Maximum zone-centre phonon frequency without LO shift, volume per atom and band gap computed for crystals of space group C2/m

For 9 crystals of space group C2/m, the table reports the maximum zone-centre phonon frequency without LO shift, volume per atom and band gap, computed at the rev-vdW-DF2 level in VASP. The mean atomic mass is not a calculated result. It follows directly from the chemical formula.

| crystal | max. phonon at Γ, no LO shift (cm⁻¹) | mean atomic mass (u) | volume per atom (Å³) | band gap (eV) |
|---|---|---|---|---|
| SiCl3 | 597 | 34 | 28.4 | 4.87 |
| SiBr3 | 533 | 67 | 33.1 | 3.78 |
| SiI3 | 482 | 102 | 40.9 | 2.37 |
| AlSe | 448 | 53 | 25.7 | 1.26 |
| InSe | 206 | 97 | 26.7 | 0.60 |
| GaSe | 290 | 74 | 24.9 | 0.51 |
| PdCl2 | 319 | 59 | 23.2 | 0.48 |
| B2PN | 1232 | 17 | 12.2 | 0.43 |
| AgAuS2 | 308 | 92 | 20.3 | 0.00 |

Of the crystals listed, B2PN has the highest maximum zone-centre phonon frequency without LO shift (1232 cm⁻¹) and InSe the lowest (206 cm⁻¹). The mean atomic mass and the maximum zone-centre phonon frequency without LO shift broadly move in opposite directions: where the mean atomic mass is higher, the maximum zone-centre phonon frequency without LO shift is usually lower. The tendency does not hold for SiI3 and GaSe. Although the mean atomic mass of SiI3 is higher (102 u compared with 74 u), its maximum zone-centre phonon frequency without LO shift, 482 cm⁻¹, is higher than that of GaSe, 290 cm⁻¹. The series AlSe 448 cm⁻¹, GaSe 290 cm⁻¹, InSe 206 cm⁻¹ shows the maximum zone-centre phonon frequency without LO shift decreasing with each substitution further down the group.